Current results on minimum direct gap and electron affinity for films with (11-20) faces

The table below lists the minimum direct gap and electron affinity I have calculated so far for 7 films with (11-20) faces, using PBE+D3(BJ) in GPAW. Before these calculations, the structures had been relaxed with r2SCAN.

```
crystal           crystal structure             film  minimum direct gap (eV)  electron affinity (eV)
MgSiO3(11-20)                   R3c            9.7 Å                    3.678                     2.7
KInS2(11-20)                   R-3m            7.9 Å                    2.515                     2.8
MgTe(11-20)                wurtzite           13.8 Å                    2.655                     3.2
MgSe(11-20)                wurtzite            4.2 Å                    3.289                     3.2
Si2GeSn(11-20)                  R3m  8.3 Å, H-capped                    1.222                     3.4
Zn2CdSeS2(11-20)               P3m1            7.9 Å                    1.908                     4.0
MgCdSe2(11-20)                  R3m            8.6 Å                    2.014                     4.0
```

- Among the crystals that contain selenium, 3 in all, the electron affinity averages 3.7 eV, against 3.0 eV for the others.
- As far as I can see, the minimum direct gap tends to run against the electron affinity: where the electron affinity is larger, the minimum direct gap is usually smaller.
- I note an exception in MgSe(11-20) compared with KInS2(11-20): its electron affinity is larger (3.2 eV versus 2.8 eV), while its minimum direct gap is larger (3.289 eV versus 2.515 eV).